Calculated density of states near the Fermi level, work function and mean nearest-neighbour distance for films with (0001) faces

The density of states near the Fermi level, work function and mean nearest-neighbour distance in the following table were computed in ABINIT with PBE, for 8 films with (0001) faces.

\begin{tabular}{lrrrrr}
\hline
crystal & crystal structure & film & DOS within 0.2 eV of the Fermi level (states/eV per atom) & work function (eV) & mean nearest-neighbour distance (Å) \\
\hline
Ru(0001) & hcp & 8.6 Å & 1.283 & 4.99 & 2.60 \\
Ag(0001) & P6\_3/mmc & 7.2 Å & 0.302 & 4.45 & 2.92 \\
Ti(0001) & hcp & 20.9 Å & 1.376 & 4.42 & 2.82 \\
LiAg2(0001) & P-3m1 & 20.5 Å & 0.287 & 3.98 & 2.76 \\
Na(0001) & – & 8 Å, Na at the surface & 0.811 & 2.66 & 3.61 \\
K(0001) & – & 8 Å, K at the surface & 0.767 & 2.46 & 4.67 \\
Rb(0001) & – & 8 Å, Rb at the surface & 0.773 & 2.28 & 4.67 \\
Cs(0001) & – & 8 Å, Cs at the surface & 1.246 & 2.09 & 4.67 \\
\hline
\end{tabular}

Of all the crystals here, Ru(0001) has the largest work function (4.99 eV), while Cs(0001) has the smallest (2.09 eV). As a rule, a larger mean nearest-neighbour distance goes with a smaller work function in this table, with some exceptions. Ag(0001) and LiAg2(0001) go against this. The mean nearest-neighbour distance of Ag(0001) is larger (2.92 Å against 2.76 Å), but its work function is larger than that of LiAg2(0001) (4.45 eV against 3.98 eV).